# Poisson's ratio and longitudinal speed of sound of crystals of space group Cm

This table gives Poisson's ratio and longitudinal speed of sound for 9 crystals of space group Cm. The values are not measured. They were calculated with MACE-MPA-0, using MACE.

| crystal | Poisson's ratio | longitudinal speed of sound (km/s) |
|---|---|---|
| GaIn5As6 | 0.32 | 3.9 |
| Sn4Se5S3 | 0.25 | 3.5 |
| GaIn2P3 | 0.30 | 5.1 |
| Hg2SeS | 0.36 | 2.9 |
| Fe2Co3Ni6Ru | 0.30 | 5.8 |
| MgZnSe2 | 0.32 | 4.3 |
| CdCu2SiSeS3 | 0.33 | 4.7 |
| Ni5Pd3B4 | 0.35 | 5.6 |
| Na2Mg2SbP | 0.30 | 4.3 |

Of all crystals in the table, Hg2SeS has the highest Poisson's ratio and Sn4Se5S3 the lowest. For these crystals, the longitudinal speed of sound and the Poisson's ratio are not related in any obvious way.